Summary of maximum atomic spin moment and gap between filled and empty levels in point defects in crystals that contain bismuth

The table lists the maximum atomic spin moment and gap between filled and empty levels of 7 point defects in crystals that contain bismuth, calculated with HSE06 in the unnamed plane-wave code. The structures had been relaxed beforehand with r2SCAN.

```
crystal    crystal structure                        defect  max. spin moment of an atom (μB)  gap between filled and empty levels (eV)
MoBiF6                   R-3  Bi vacancy, cell of 31 atoms                             2.005                                       2.2
InAg2BiS4             Pmn2_1    Sn-doped, cell of 32 atoms                             0.142                                       0.2
BiVO4                 I4_1/a    Ge-doped, cell of 24 atoms                             0.149                                       1.5
GeBi2O5               Cmc2_1  Bi vacancy, cell of 31 atoms                             0.133                                       0.8
BiFeO3                   R3c  Bi vacancy, cell of 39 atoms                             3.928                                       0.1
Ti4Bi2O11               C2/m    Ge-doped, cell of 51 atoms                             0.168                                       2.2
KBi2SbO6                  R3   K vacancy, cell of 39 atoms                             0.146                                       0.9
```

Here the maximum atomic spin moment does not follow the gap between filled and empty levels in any obvious way.